Collected here are 8 crystals of the CsCl type that contain copper together with their density of states near the Fermi level and Fermi velocity, as calculated in FLEUR with WC. All structures had been relaxed with PBEsol before the properties were calculated with a different method. The mean atomic mass in the table is not a result of the calculations but follows directly from the formula.

| crystal | DOS within 0.2 eV of the Fermi level (states/eV per atom) | mean atomic mass (u) | mean Fermi velocity (×10⁵ m/s) |
|---|---|---|---|
| ZnCu | 0.244 | 64.46 | 13.520 |
| AlCu | 0.317 | 45.26 | 8.967 |
| YCu | 0.580 | 76.23 | 5.843 |
| ScCu | 0.655 | 54.25 | 4.993 |
| NbCu | 0.661 | 78.23 | 4.137 |
| CoCu | 0.870 | 61.24 | 3.285 |
| CuW | 1.077 | 123.69 | 4.010 |
| HfCu | 1.455 | 121.02 | 2.594 |

Of the crystals in the table, HfCu has the highest density of states near the Fermi level, at 1.455 states/eV per atom, while ZnCu has the lowest, at 0.244 states/eV per atom. On the whole, the Fermi velocity is lower where the density of states near the Fermi level is higher, although the rule is not strict. One exception is CuW, which has a higher density of states near the Fermi level than CoCu (1.077 states/eV per atom against 0.870 states/eV per atom) but a higher Fermi velocity (4.010 ×10⁵ m/s against 3.285 ×10⁵ m/s).